Table of mean nearest-neighbour distance and electron affinity: sheets that contain bromine

Calculations with r2SCAN+rVV10 in the unnamed code give the mean nearest-neighbour distance and electron affinity of the 10 sheets that contain bromine collected in the table.

| crystal | form | mean nearest-neighbour distance (Å) | electron affinity (eV) |
|---|---|---|---|
| AlBr3 | 2 layers | 2.500 | 2.9 |
| HfBrN | 2 layers | 2.326 | 3.9 |
| PbIBr | single layer | 3.105 | 3.9 |
| LiBiBr2Cl2 | 5 layers | 2.678 | 4.0 |
| MoTe4Br | single layer | 2.758 | 4.1 |
| GeSnI2Br2 | 2 layers | 2.922 | 4.1 |
| PbBr2 | 2 layers | 3.042 | 4.2 |
| CrBr2 | 2 layers | 2.538 | 4.4 |
| NiBr2 | single layer | 2.537 | 4.8 |
| CrSBr | single layer | 2.427 | 5.4 |

Ordering the crystals by electron affinity does not bring any evident order to their mean nearest-neighbour distance. Looking down the column for mean nearest-neighbour distance, we find the largest value for PbIBr (3.105 Å) and the smallest for HfBrN (2.326 Å).